## Table of effective electron mass and band gap for crystals of space group Cm

Here we collect calculated effective electron mass and band gap for 10 crystals of space group Cm. The calculations used PBE and were run in SIESTA. The mean atomic mass in the table is not a result of the calculations. It follows directly from the formula.

<table>
<tr><th>crystal</th><th>mean atomic mass (u)</th><th>electron mass (mₑ)</th><th>band gap (eV)</th></tr>
<tr><td>Al3GaSb3As</td><td>73.86</td><td>0.046</td><td>0.334</td></tr>
<tr><td>ScAlIn4N6</td><td>51.27</td><td>0.140</td><td>0.824</td></tr>
<tr><td>AlGa3InN5</td><td>42.10</td><td>0.146</td><td>1.349</td></tr>
<tr><td>LuAl2GaO6</td><td>39.47</td><td>0.335</td><td>2.985</td></tr>
<tr><td>Y2ScInN4</td><td>49.20</td><td>0.378</td><td>0.946</td></tr>
<tr><td>YAlO3</td><td>32.78</td><td>0.411</td><td>3.321</td></tr>
<tr><td>Li3AlGaInO6</td><td>27.36</td><td>0.413</td><td>3.033</td></tr>
<tr><td>Sc4Al2InN7</td><td>31.90</td><td>0.464</td><td>0.942</td></tr>
<tr><td>Ta3NbN4O4</td><td>62.98</td><td>1.492</td><td>1.956</td></tr>
<tr><td>Sc2SiGeO7</td><td>27.51</td><td>2.422</td><td>4.288</td></tr>
</table>

Crystals with a larger band gap mostly have a lower mean atomic mass, though this is a tendency and not a strict rule. The trend does not hold for Ta3NbN4O4 and Sc4Al2InN7. The band gap is 1.956 eV for Ta3NbN4O4 and 0.942 eV for Sc4Al2InN7, while the mean atomic mass is 62.98 u and 31.90 u respectively, so the mean atomic mass of Ta3NbN4O4 is higher. Of the crystals in the table, 5 contain oxygen. Their mean band gap is 3.117 eV, while the others average 0.879 eV. The band gap is largest for Sc2SiGeO7 (4.288 eV) and smallest for Al3GaSb3As (0.334 eV).